Here you will find 10 films with (110) faces with their minimum direct gap, electron affinity and ionisation energy, each value calculated using revPBE as implemented in SIESTA. Be aware that the structures were not relaxed with the same method. The relaxation was done earlier with PBEsol.

| crystal | crystal structure | film | minimum direct gap (eV) | electron affinity (eV) | ionisation energy (eV) |
|---|---|---|---|---|---|
| ScInN2(110) | P4/mmm | 9.1 Å | 0.7 | 3.340 | 3.56 |
| InSb(110) | zinc blende | 13.8 Å | 0.7 | 3.614 | 4.32 |
| InAs(110) | zinc blende | 12.9 Å | 0.8 | 3.921 | 4.71 |
| ScN(110) | rock salt | 9.5 Å | 0.8 | 2.381 | 2.79 |
| Sc4InN5(110) | C2/m | 12.1 Å | 1.0 | 2.437 | 3.41 |
| CdGeP2(110) | I-42d | 4.0 Å | 1.3 | 4.117 | 5.41 |
| GaP(110) | zinc blende | 9.6 Å | 1.7 | 4.163 | 5.17 |
| BN(110) | – | 8 Å, B at the surface | 3.1 | 3.974 | 6.45 |
| HfSiO4(110) | I4_1/amd | 7.0 Å | 4.4 | 3.177 | 7.59 |
| Lu2Si2O7(110) | C2/m | 15.8 Å | 4.4 | 1.928 | 6.34 |

A mean minimum direct gap of 0.8 eV is found for the 4 crystals that contain indium, against 2.6 eV for the remaining ones. Crystals with a larger minimum direct gap tend to have a higher ionisation energy as well, though the trend has exceptions. ScN(110) runs against this trend. Its minimum direct gap is larger than that of ScInN2(110) (0.8 eV against 0.7 eV), yet its ionisation energy is lower (2.79 eV against 3.56 eV).